**Films that contain aluminium compared by minimum direct gap and mean nearest-neighbour distance**

Below are the minimum direct gap and mean nearest-neighbour distance of 8 films that contain aluminium. Each value was computed with PBEsol in GPAW.

```
crystal          crystal structure                    film  minimum direct gap (eV)  mean nearest-neighbour distance (Å)
AlP(11-20)                wurtzite                   5.8 Å                      1.5                                2.334
Al2PN(11-20)                  P3m1                   5.2 Å                      1.6                                1.970
Al2TeC(11-20)                  R3m                   3.6 Å                      1.6                                2.063
Al2SbAs(110)                     –  8 Å, Sb at the surface                      0.9                                2.481
Al2InSbAs2(010)               Imm2                   8.5 Å                      0.8                                2.527
AlInSbP(11-20)                 R3m                   4.3 Å                      1.7                                2.438
AlTlAsP(11-20)                P3m1                  10.3 Å                      0.8                                2.451
Al2SbP(11-20)                  R3m                   8.2 Å                      1.2                                2.427
```

Of the crystals in the table, 3 contain arsenic. Their mean minimum direct gap is 0.8 eV, against 1.5 eV for the remaining crystals. With some exceptions, the crystals with larger minimum direct gaps are those with smaller mean nearest-neighbour distances. Compare AlInSbP(11-20) (minimum direct gap 1.7 eV, mean nearest-neighbour distance 2.438 Å) with AlP(11-20) (minimum direct gap 1.5 eV, mean nearest-neighbour distance 2.334 Å). The minimum direct gap is larger for AlInSbP(11-20), but the mean nearest-neighbour distance is larger, contrary to the tendency.